Results for crystals with the zinc-blende structure: bulk modulus, Young's modulus and lattice parameter a

Each of the 7 crystals with the zinc-blende structure in the table was calculated with rev-vdW-DF2 in CP2K 2026.2, and the table gives the resulting bulk modulus, Young's modulus and lattice parameter a.

\begin{tabular}{lrrr}
\hline
crystal & bulk modulus (GPa) & Young's modulus (GPa) & a (Å) \\
\hline
AgCl & 33.60 & 1.47 & 6.00 \\
InAs & 49.33 & 60.97 & 6.19 \\
ZnSe & 58.88 & 67.40 & 5.73 \\
GaAs & 59.98 & 94.00 & 5.75 \\
AlAs & 67.48 & 100.85 & 5.73 \\
SiGe & 73.06 & 132.22 & 5.60 \\
BAs & 130.08 & 282.54 & 4.81 \\
\hline
\end{tabular}

In bulk modulus, the table spans from AgCl, at 33.60 GPa, up to BAs, at 130.08 GPa. For every pair of crystals in the table, the one with the higher rank in bulk modulus also ranks higher in Young's modulus. In the series BAs 130.08 GPa, AlAs 67.48 GPa, GaAs 59.98 GPa, InAs 49.33 GPa, only one element changes, moving down a group of the periodic table, and the bulk modulus falls at each step.